## The band gap, ionisation energy and electron affinity of films with (110) faces

For 11 films with (110) faces we have calculated the band gap, ionisation energy and electron affinity with PBE0@PBE, using GPAW, and the results are collected in the following table. All crystal structures were first relaxed with a different method, namely PBEsol, and then used in these calculations.

| crystal | crystal structure | film | band gap (eV) | ionisation energy (eV) | electron affinity (eV) |
|---|---|---|---|---|---|
| In2Si2O7(110) | C2/m | 15.6 Å | 4.9 | 9.1 | 4.15 |
| In2BN3(110) | – | 11 Å, B at the surface | 1.4 | 7.1 | 5.76 |
| CsI(110) | CsCl type | 15.9 Å | 5.2 | 6.0 | 0.86 |
| Ga5In2N7(110) | – | 11 Å, In at the surface | 1.9 | 5.8 | 3.93 |
| Si2N2O(110) | Cmc2_1 | 14.1 Å | 6.0 | 8.1 | 2.08 |
| In2Ge2O7(110) | C2/m | 15.7 Å | 4.1 | 9.2 | 5.05 |
| SnSiO4(110) | C222_1 | 10.2 Å | 5.0 | 10.1 | 5.11 |
| Rb4HCl3(110) | P4/mmm | 12.9 Å | 4.5 | 5.0 | 0.50 |
| ZnGeP2(110) | I-42d | 3.8 Å | 2.7 | 6.5 | 3.79 |
| CdS(110) | zinc blende | 8.3 Å | 3.3 | 7.0 | 3.69 |
| RbBr(110) | rock salt | 19.4 Å | 5.7 | 6.8 | 1.07 |

The highest ionisation energy in the table belongs to SnSiO4(110) (10.1 eV), the lowest to Rb4HCl3(110) (5.0 eV). A larger electron affinity mostly goes together with a higher ionisation energy in this table, although some crystals depart from this. Ga5In2N7(110) is an exception: its electron affinity is larger than that of Si2N2O(110) (3.93 eV against 2.08 eV), yet its ionisation energy is lower, 5.8 eV against 8.1 eV. The 4 crystals that contain oxygen have a mean ionisation energy of 9.1 eV, the others one of 6.3 eV.